# Exercise: substitution energy, change in volume per atom and distance to the site's neighbours across phosphorus-doped crystals

Consider 8 phosphorus-doped crystals. For each of them, substitution energy, change in volume per atom and distance to the site's neighbours were calculated with SevenNet-l3i5, using SevenNet, and the results are collected in the table.

| crystal | crystal structure | defect | substitution energy (eV) | change in volume (%) | mean distance to neighbours (Å) |
|---|---|---|---|---|---|
| Cd3HgTe4 | R3m | P-doped, cell of 32 atoms | 0.9 | −1.8 | 2.56 |
| Pb4SeS3 | Pmmm | P-doped, cell of 32 atoms | 1.3 | −1.0 | 2.95 |
| NaInSe2 | R-3m | P-doped, cell of 28 atoms | 1.5 | −0.4 | 2.86 |
| AlGa5N6 | Cm | P-doped, cell of 36 atoms | 3.0 | 3.4 | 2.20 |
| MgZn7O8 | P3m1 | P-doped, cell of 48 atoms | 4.0 | 2.2 | 2.26 |
| Al3GaO6 | Cm | P-doped, cell of 30 atoms | 5.7 | 3.8 | 2.25 |
| TaNbO5 | P2_1/m | P-doped, cell of 28 atoms | 5.7 | 3.5 | 2.31 |
| Ta2O5 | Cmmm | P-doped, cell of 28 atoms | 6.7 | 4.0 | 2.04 |

Next, set change in volume per atom against distance to the site's neighbours. On the whole, the crystals with a larger change in volume per atom are those with a smaller distance to the site's neighbours. Against the tendency, P-doped Pb4SeS3 combines a larger change in volume per atom than P-doped Cd3HgTe4 (−1.0 % against −1.8 %) with a distance to the site's neighbours that is larger (2.95 Å against 2.56 Å). If only the 4 crystals that contain oxygen are taken, the mean distance to the site's neighbours is 2.21 Å. Without them it is 2.64 Å. Reading down the column, P-doped Pb4SeS3 has the largest distance to the site's neighbours, 2.95 Å, and P-doped Ta2O5 the smallest, 2.04 Å.